For 13 crystals that contain vanadium, the volume per atom, degree of spin polarisation near the Fermi level, Fermi velocity and density were computed at the PBEsol level with GPAW. The results are collected in the table.

| crystal | volume per atom (Å³) | degree of spin polarisation (%) | mean Fermi velocity (×10⁵ m/s) | density (g/cm³) |
|---|---|---|---|---|
| ScV (CsCl type) | 18.725 | 12 | 2.770 | 4.3 |
| VTeF2 (P4/mmm) | 19.266 | 81 | 2.560 | 4.7 |
| KVTe2 (R3m) | 28.285 | 97 | 1.191 | 5.1 |
| VC (WC type) | 9.104 | 11 | 2.584 | 5.7 |
| VSe (rock salt) | 17.654 | 83 | 2.034 | 6.1 |
| VSnO2 (R-3m) | 13.367 | 90 | 2.059 | 6.3 |
| VCrAs2 (P-3m1) | 15.409 | 2 | 2.517 | 6.8 |
| VAlFeCo (F-43m) | 11.440 | 79 | 1.683 | 7.0 |
| TiVFe2 (P4/mmm) | 11.998 | 60 | 2.481 | 7.3 |
| TiVMnCo (P4mm) | 12.111 | 44 | 2.302 | 7.3 |
| VCrSb2 (P-3m1) | 19.471 | 41 | 2.470 | 7.4 |
| VZn2Ge (P4/mmm) | 13.761 | 50 | 2.913 | 7.7 |
| VPbO2 (R-3m) | 14.266 | 91 | 2.068 | 8.4 |

The degree of spin polarisation near the Fermi level is mostly lower where the Fermi velocity is higher. This tendency is not followed by VTeF2 and TiVMnCo. Although VTeF2 has the higher Fermi velocity (2.560 ×10⁵ m/s against 2.302 ×10⁵ m/s), its degree of spin polarisation near the Fermi level is higher (81 % against 44 %). VZn2Ge and VCrAs2 also depart from the tendency. Although a higher Fermi velocity is found for VZn2Ge (2.913 ×10⁵ m/s against 2.517 ×10⁵ m/s), its degree of spin polarisation near the Fermi level is higher, with 50 % against 2 % for VCrAs2.